Iodine-doped crystals compared by substitution energy and distance to the site's neighbours

Calculations with PET-MAD-S 1.6 in UPET provided the substitution energy and distance to the site's neighbours of 16 iodine-doped crystals, which are summarized in the table below.

```
crystal     crystal structure                            defect  substitution energy (eV)  mean distance to neighbours (Å)
Pb3SeS2                I4/mmm         I-doped, cell of 30 atoms                     0.513                             3.33
PbSe                rock salt         I-doped, cell of 32 atoms                     0.541                             3.31
ZnHg3Te4                P-43m         I-doped, cell of 32 atoms                    −0.345                             3.11
GeSb2Te3Se                  –  I-doped, sheet, cell of 28 atoms                    −0.512                             3.08
HfSiTe                      –  I-doped, sheet, cell of 24 atoms                     0.131                             3.01
Ga4SnSb2Te              I-42m         I-doped, cell of 32 atoms                     0.751                             2.99
ZrTe                  WC type         I-doped, cell of 36 atoms                     1.484                             2.96
TiS2                        –  I-doped, sheet, cell of 36 atoms                     0.001                             2.94
TiPtTeSe3                   –  I-doped, sheet, cell of 36 atoms                    −0.101                             2.92
Li2Mg3As2S             P4/mmm         I-doped, cell of 32 atoms                     2.012                             2.89
BiSb3Te6                    –  I-doped, sheet, cell of 30 atoms                    −0.154                             2.88
Cu3SbSe4                I-42m         I-doped, cell of 32 atoms                     0.287                             2.80
PdTeSe                   P3m1         I-doped, cell of 27 atoms                     0.295                             2.77
Cu3AsSe4                I-42m         I-doped, cell of 32 atoms                     0.324                             2.74
Cu3PSe4                Pmn2_1         I-doped, cell of 32 atoms                     0.741                             2.71
CuRh2Se4               spinel         I-doped, cell of 28 atoms                     0.376                             2.69
```

The substitution energy does not follow the distance to the site's neighbours in any evident way for this set of crystals. A similar distance to the site's neighbours does not imply a similar substitution energy here. For I-doped ZrTe the distance to the site's neighbours is 2.96 Å and the substitution energy 1.484 eV, for I-doped TiS2 the distance to the site's neighbours is 2.94 Å and the substitution energy 0.001 eV. Defect energies here refer to neutral defects and to exchange of atoms with the pure elements.